# Minimum direct gap, ionisation energy and electron affinity for films with (001) faces

I calculated the minimum direct gap, ionisation energy and electron affinity of 11 films with (001) faces with PBEsol, using GPAW, and put the results in the table below.

\begin{tabular}{lrrrrr}
\hline
crystal & crystal structure & film & minimum direct gap (eV) & ionisation energy (eV) & electron affinity (eV) \\
\hline
CaO(001) & – & 14 Å, Ca at the surface & 3.073 & 4.1 & 1.05 \\
Ti3O5(001) & Cmcm & 5.0 Å & 0.846 & 4.7 & 3.96 \\
Si(001) & C2/m & 4.7 Å, H-capped & 1.939 & 5.2 & 3.48 \\
Ca2MgO3(001) & – & 14 Å, Mg at the surface & 3.084 & 5.6 & 2.68 \\
TaSeN(001) & P2\_1/c & 11.2 Å & 0.337 & 5.6 & 5.44 \\
AlH3(001) & Pnnm & 8.6 Å & 2.235 & 5.7 & 3.58 \\
SiN2(001) & Pa-3 & 11.1 Å & 3.382 & 5.9 & 2.59 \\
CaTiO3(001) & Pnma & 10.7 Å & 2.768 & 6.2 & 3.42 \\
KCl(001) & rock salt & 12.5 Å & 5.040 & 6.3 & 1.21 \\
TiO2(001) & C2/m & 18.8 Å & 2.792 & 7.0 & 4.42 \\
MgTa2O6(001) & P4\_2/mnm & 18.4 Å & 2.697 & 7.5 & 4.83 \\
\hline
\end{tabular}

The minimum direct gap and the electron affinity run against each other fairly well: a larger minimum direct gap mostly means a smaller electron affinity, with some exceptions. It doesn't hold for every pair. For TiO2(001) I get a minimum direct gap of 2.792 eV and an electron affinity of 4.42 eV, for Si(001) a minimum direct gap of 1.939 eV and an electron affinity of 3.48 eV, so TiO2(001) has the larger minimum direct gap but its electron affinity is larger.

I also see this with SiN2(001) compared to CaO(001). The minimum direct gap of SiN2(001) is larger, 3.382 eV against 3.073 eV, while its electron affinity is larger, 2.59 eV against 1.05 eV. TaSeN(001) has the largest electron affinity in the table at 5.44 eV, and CaO(001) has the smallest electron affinity at 1.05 eV.